### Density of states near the Fermi level and work function of films with (100) faces

This table gathers 8 films with (100) faces and gives the density of states near the Fermi level and work function of each, as PBE+D3(BJ) predicts them in VASP 6.6.1. The atomic positions and cell shapes are relaxed beforehand with PBEsol.

```
crystal         crystal structure             film  DOS within 0.2 eV of the Fermi level (states/eV per atom)  work function (eV)
BaSrSi4(100)                I-4m2            9.0 Å                                                        0.4               2.938
Ba3Al2Si2(100)               Immm           10.6 Å                                                        0.9               2.954
SiSn(100)                    Pmma  8.5 Å, H-capped                                                        0.0               4.077
AuSn2Sb2(100)                Aea2           13.1 Å                                                        0.4               4.178
InAgSe2(100)               P4/nmm            3.9 Å                                                        0.2               4.302
ZnAl4Cu(100)                 I422            6.1 Å                                                        0.3               4.305
Ga2BSb2As(100)               Imm2            5.9 Å                                                        0.2               4.680
CuSe2(100)                   Pnnm            7.5 Å                                                        0.6               4.949
```

The density of states near the Fermi level and the work function show no clear relation in this table. Between SiSn(100), at 0.0 states/eV per atom, and Ba3Al2Si2(100), at 0.9 states/eV per atom, lie the densities of states near the Fermi level of all the other crystals.